The table below lists the mean nearest-neighbour distance, maximum zone-centre phonon frequency without LO shift and isotopically pure lattice thermal conductivity at 300 K of 7 crystals of three elements, all calculated with PBEsol in VASP 6.6.1.

| crystal | mean nearest-neighbour distance (Å) | max. phonon at Γ, no LO shift (cm⁻¹) | lattice thermal conductivity at 300 K, single isotopes (W/(m K)) |
|---|---|---|---|
| Cd2TeSe (P-4m2) | 2.6953 | 169 | 4.7 |
| Cd4Se3S (P-43m) | 2.5770 | 260 | 8.2 |
| NaZnP (P4/nmm) | 2.6368 | 296 | 3.3 |
| CdPbP2 (I-42d) | 2.5679 | 306 | 14.8 |
| GaSiP (R3m) | 2.3225 | 501 | 54.7 |
| Zr2SN2 (P-3m1) | 2.2579 | 593 | 16.4 |
| Hf2N2O (I4/mmm) | 2.0122 | 811 | 26.7 |

- A smaller mean nearest-neighbour distance is usually found in the crystals with a higher maximum zone-centre phonon frequency without LO shift, although not in every case.
- The tendency does not hold for NaZnP and Cd4Se3S. The maximum zone-centre phonon frequency without LO shift of NaZnP is higher, 296 cm⁻¹ compared with 260 cm⁻¹, but its mean nearest-neighbour distance, 2.6368 Å, is larger than that of Cd4Se3S, 2.5770 Å.
- Sorted from the highest maximum zone-centre phonon frequency without LO shift to the lowest maximum zone-centre phonon frequency without LO shift, the list starts with Hf2N2O at 811 cm⁻¹ and ends with Cd2TeSe at 169 cm⁻¹.
- For the 3 crystals that contain cadmium, the maximum zone-centre phonon frequency without LO shift averages 245 cm⁻¹, compared with 550 cm⁻¹ for all the others.